### Table of maximum atomic spin moment and defect formation energy for point defects in crystals that contain zinc

This table covers 7 point defects in crystals that contain zinc. Their maximum atomic spin moment and defect formation energy were obtained from calculations with r2SCAN in the unnamed plane-wave code.

| crystal | crystal structure | defect | max. spin moment of an atom (μB) | defect formation energy (eV) |
|---|---|---|---|---|
| Mn6ZnGeN2 | P4/mmm | Zn-on-Ge antisite, cell of 40 atoms | 3.28 | -0.52 |
| Zn3TeO6 | R3 | Zn vacancy (site 3 of 3), cell of 39 atoms | 0.15 | 6.10 |
| Zn5Be2Se3S4 | R3m | Zn interstitial, cell of 57 atoms | 0.00 | 4.07 |
| MgZnO2 | Cm | Zn vacancy (site 1 of 4), cell of 31 atoms | 0.50 | 6.34 |
| Mg2Zn3S5 | R3m | Zn vacancy (site 2 of 3), cell of 29 atoms | 0.32 | 4.84 |
| ZnN6 | C2 | Cl interstitial, cell of 29 atoms | 0.14 | 0.83 |
| Ti2ZnCdO6 | R3 | Zn vacancy, cell of 39 atoms | 0.14 | 6.44 |

The Zn-on-Ge antisite in Mn6ZnGeN2 shows the largest maximum atomic spin moment in the table (3.28 μB), while the Zn interstitial in Zn5Be2Se3S4 shows the smallest maximum atomic spin moment (0.00 μB). Across the table, the defect formation energy and the maximum atomic spin moment vary without a recognizable connection.

The defects are neutral, and their energies refer to atoms exchanged with the pure elements.